For 8 strontium-doped crystals that contain oxygen, the change in volume per atom and distance to the site's neighbours were calculated with PBEsol using VASP 6.6.1, and the results are collected in the table below.

| crystal | crystal structure | defect | change in volume (%) | mean distance to neighbours (Å) |
|---|---|---|---|---|
| Ba2CaOsO6 | Fm-3m | Sr-doped, cell of 40 atoms | -0.53 | 2.9148 |
| Ba2ZrTiO6 | Fm-3m | Sr-doped, cell of 40 atoms | -0.55 | 2.8492 |
| CaCuO2 | P4/mmm | Sr-doped, cell of 32 atoms | 1.63 | 2.5589 |
| LaCeO2 | R-3m | Sr-doped, cell of 28 atoms | 0.02 | 2.5335 |
| LaNbO4 | C2/c | Sr-doped, cell of 24 atoms | 2.38 | 2.5464 |
| LaTi2O6 | I-42m | Sr-doped, cell of 36 atoms | 0.49 | 2.7865 |
| LaAlO3 | R-3c | Sr-doped, cell of 40 atoms | -0.04 | 2.7119 |
| Ba2H3NO6 | P-62m | Sr-doped, cell of 24 atoms | -3.58 | 2.7949 |

At the top of the range for change in volume per atom is Sr-doped LaNbO4, with 2.38 %. At the bottom is Sr-doped Ba2H3NO6, with -3.58 %. As the change in volume per atom becomes larger, the distance to the site's neighbours mostly becomes smaller, with some exceptions. The trend does not hold everywhere. Compare Sr-doped Ba2CaOsO6 and Sr-doped Ba2H3NO6, with a change in volume per atom of -0.53 % and -3.58 % respectively. Although Sr-doped Ba2CaOsO6 has the larger change in volume per atom, its distance to the site's neighbours of 2.9148 Å is larger than the 2.7949 Å found for Sr-doped Ba2H3NO6. Sr-doped CaCuO2 likewise does not follow the trend when set against Sr-doped LaCeO2. Its change in volume per atom is larger (1.63 % versus 0.02 %), whereas its distance to the site's neighbours is larger (2.5589 Å versus 2.5335 Å).